Crystals of space group P-6m2 that contain selenium: densities of states near the Fermi level

The rows hold 9 crystals of space group P-6m2 that contain selenium. Their densities of states near the Fermi level are calculated values, obtained with PBE in Quantum ESPRESSO 7.5. The structures were relaxed beforehand with PBE+D3(BJ). Unlike the other values, mean atomic mass is taken directly from the formula.

| crystal | DOS within 0.2 eV of the Fermi level (states/eV per atom) | mean atomic mass (u) |
|---|---|---|
| TaMoSe2S2 | 0.4 | 83.16 |
| VSeS | 0.5 | 53.99 |
| ReMoSe4 | 0.6 | 99.67 |
| ZrReSe4 | 0.6 | 98.89 |
| TaReSe4 | 0.8 | 113.84 |
| NbReSe4 | 0.8 | 99.17 |
| TaWTe2Se2 | 0.8 | 129.66 |
| ReTeSe | 0.9 | 130.93 |
| TaNbTe2Se2 | 1.0 | 114.50 |

Crystals with a higher mean atomic mass tend to have a higher density of states near the Fermi level. Exceptions exist. Take TaMoSe2S2: its mean atomic mass, 83.16 u, is higher than that of VSeS, 53.99 u. Yet its density of states near the Fermi level, 0.4 states/eV per atom, is lower than that of VSeS, 0.5 states/eV per atom.